Below are 10 crystals that contain sulfur with their electronic permittivity, linear thermal expansion coefficient at 300 K and Grüneisen parameter. Every value comes from a PBE calculation in Quantum ESPRESSO.

```
crystal     structure  electronic relative permittivity  linear thermal expansion at 300 K (×10⁻⁶/K)  Grüneisen parameter at 300 K
BeS          wurtzite                              5.25                                          6.4                           0.9
BeS       zinc blende                              5.26                                          6.4                           0.9
ZnS       zinc blende                              6.00                                          7.6                           0.9
CaS         rock salt                              5.02                                         14.5                           1.5
SrS         rock salt                              4.63                                         14.6                           1.5
BaS         rock salt                              4.76                                         14.8                           1.6
MgS         rock salt                              5.42                                         16.3                           1.7
Li2S     antifluorite                              3.87                                         23.5                           1.3
Na2S     antifluorite                              3.50                                         27.0                           1.4
Rb2S     antifluorite                              3.19                                         31.1                           1.4
```

The linear thermal expansion coefficient at 300 K and the electronic permittivity tend to move in opposite directions: a larger linear thermal expansion coefficient at 300 K usually comes with a lower electronic permittivity. The tendency does not hold for MgS and CaS. The linear thermal expansion coefficient at 300 K of MgS is larger (16.3 ×10⁻⁶/K against 14.5 ×10⁻⁶/K), but its electronic permittivity is higher (5.42 against 5.02). A mean electronic permittivity of 3.52 holds for the 3 crystals that have the antifluorite structure, against 5.19 for the rest.